Calculated values of the maximum zone-centre phonon frequency without LO shift, minimum direct gap, volume per atom and minimum optical phonon frequency are reported here for 6 crystals that contain potassium. All calculations used SCAN as implemented in VASP.

```
crystal         structure  max. phonon at Γ, no LO shift (cm⁻¹)  minimum direct gap (eV)  volume per atom (Å³)  min. optical phonon at Γ (cm⁻¹)
KAgI2               P-3m1                                133.80                     2.87                  35.1                            -36.8
KMgCl3   cubic perovskite                                284.74                     5.81                  24.1                             48.3
K3Bi                Fm-3m                                108.30                     0.58                  39.6                             56.7
K3Sb                Fm-3m                                123.74                     1.30                  37.5                             59.3
KMgF3    cubic perovskite                                491.90                     8.68                  12.4                            169.8
KMgH3    cubic perovskite                               1173.32                     5.29                  12.6                            184.0
```

- Among the crystals listed, K3Bi has the largest volume per atom (39.6 Å³) and KMgF3 the smallest (12.4 Å³).
- The table shows volume per atom and maximum zone-centre phonon frequency without LO shift moving in opposite directions: where the volume per atom is larger, the maximum zone-centre phonon frequency without LO shift is mostly lower.
- The tendency does not hold for KMgH3 compared with KMgF3. Although the volume per atom of KMgH3 is larger, 12.6 Å³ as opposed to 12.4 Å³, its maximum zone-centre phonon frequency without LO shift of 1173.32 cm⁻¹ is higher than the 491.90 cm⁻¹ of KMgF3.
- A mean volume per atom of 16.4 Å³ is found for the 3 entries that contain magnesium, as against 37.4 Å³ for the others.

A negative number among the phonon frequencies below stands for an imaginary frequency, which marks the structure as unstable in its present form.